For 16 crystals of two elements we calculated the volume per atom and density of states near the Fermi level with revPBE+D3(BJ), using Quantum ESPRESSO. The results are collected in the table below.

\begin{tabular}{lrrr}
\hline
crystal & structure & volume per atom (Å³) & DOS within 0.2 eV of the Fermi level (states/eV per atom) \\
\hline
CdO & rock salt & 13.284 & 0.04 \\
Al2Au & antifluorite & 17.476 & 0.30 \\
Ga2Au & antifluorite & 18.772 & 0.31 \\
Li3Au & Fm-3m & 13.421 & 0.31 \\
In2Au & antifluorite & 23.404 & 0.35 \\
AuBr & rock salt & 22.683 & 0.40 \\
Li3Cd & Fm-3m & 15.880 & 0.42 \\
InS & rock salt & 21.756 & 0.48 \\
InSe & rock salt & 24.483 & 0.48 \\
InAs & rock salt & 22.607 & 0.57 \\
InSb & rock salt & 27.497 & 0.63 \\
Mg2Sb & antifluorite & 25.408 & 0.64 \\
ZnSe2 & CdI2 type & 19.114 & 0.65 \\
BaCd & CsCl type & 36.499 & 0.73 \\
BaZn & CsCl type & 32.771 & 0.74 \\
BaLi & CsCl type & 40.561 & 1.32 \\
\hline
\end{tabular}

Sorting by density of states near the Fermi level and by volume per atom gives broadly similar orders, since crystals with a higher density of states near the Fermi level tend to have a larger volume per atom. A counterexample: ZnSe2 (density of states near the Fermi level 0.65 states/eV per atom, volume per atom 19.114 Å³) and InSe (density of states near the Fermi level 0.48 states/eV per atom, volume per atom 24.483 Å³). The density of states near the Fermi level of ZnSe2 is higher, yet its volume per atom is smaller.